**Net spin moment per atom and density of states near the Fermi level computed for films with (001) faces**

The table below lists the net spin moment per atom and density of states near the Fermi level of 8 films with (001) faces, calculated with HSE06 in the unnamed code. All structures used here were relaxed beforehand with PBEsol.

```
crystal	crystal structure	film	net moment per atom (μB)	DOS within 0.2 eV of the Fermi level (states/eV per atom)
AlFe4Si2(001)	–	10 Å, Si at the surface	1.546	0.23
AlGa2Fe4(001)	–	10 Å, Ga at the surface	1.455	0.26
Al3Fe4(001)	–	10 Å, Al at the surface	1.419	0.28
Gd10Y5Au3Te12(001)	–	9 Å, Gd at the surface	2.505	0.34
AlIn2Fe4(001)	–	10 Å, In at the surface	1.544	0.40
Ti2Co(001)	I4/mmm	9.5 Å	0.519	0.47
TiNbCo(001)	–	10 Å, Nb at the surface	0.924	0.51
ZrTiCo(001)	–	10 Å, Zr at the surface	0.622	0.52
```

Crystals with a larger net spin moment per atom tend to have a lower density of states near the Fermi level. An exception is Gd10Y5Au3Te12(001): its net spin moment per atom (2.505 μB) is larger than that of AlGa2Fe4(001) (1.455 μB), yet its density of states near the Fermi level (0.34 states/eV per atom) is higher than that of AlGa2Fe4(001) (0.26 states/eV per atom).